For 9 crystals that contain hafnium, the volume per atom, formation energy and density given in the table were obtained from vdW-DF-cx calculations performed with SIESTA. The mean atomic mass requires no calculation, as it is fixed by the chemical formula. Some of these crystals exist only on paper, and calculations of this kind cannot show whether all of them can be made.

```
crystal     structure  volume per atom (Å³)  formation energy (eV/atom)  density (g/cm³)  mean atomic mass (u)
Ba3Sc2HfO9      P-3m1                14.463                      -3.426              6.3                 54.96
ZrHfO4           R-3m                10.870                      -3.689              8.5                 55.62
HfWGeSnO8        Imm2                12.272                      -2.291              7.7                 56.81
ZrHf2Ti2N5       Imm2                10.852                      -2.158              9.4                 61.40
HfWO5            I4mm                19.196                      -2.699              5.5                 63.19
ZrHfTi2N2          Pm                13.889                      -1.548              7.8                 65.58
HfO2         P4_2/nmc                11.039                      -3.737             10.6                 70.16
HfMoN2           C2/m                10.669                      -1.448             11.8                 75.61
HfW3S8          P-6m2                18.521                      -1.110              7.4                 82.21
```

Across the table, the density generally runs opposite to the volume per atom: where the volume per atom is larger, the density is usually lower. This trend does not hold for every pair, however. Of ZrHfTi2N2 and HfWGeSnO8, ZrHfTi2N2 has the larger volume per atom (13.889 Å³ against 12.272 Å³), yet its density (7.8 g/cm³) is higher than that of HfWGeSnO8 (7.7 g/cm³).

The density equals the mean atomic mass divided by the volume per atom. With the mass in u and the volume in Å³, multiplying the quotient by 1.6605 gives the density in g/cm³. With volumes per atom of 10.870 Å³ and 10.669 Å³, ZrHfO4 and HfMoN2 are nearly alike in this respect, whereas their densities, 8.5 g/cm³ and 11.8 g/cm³, are clearly not. Averaged over the 3 crystals that contain tungsten, the density is 6.9 g/cm³, compared with 9.1 g/cm³ for the others.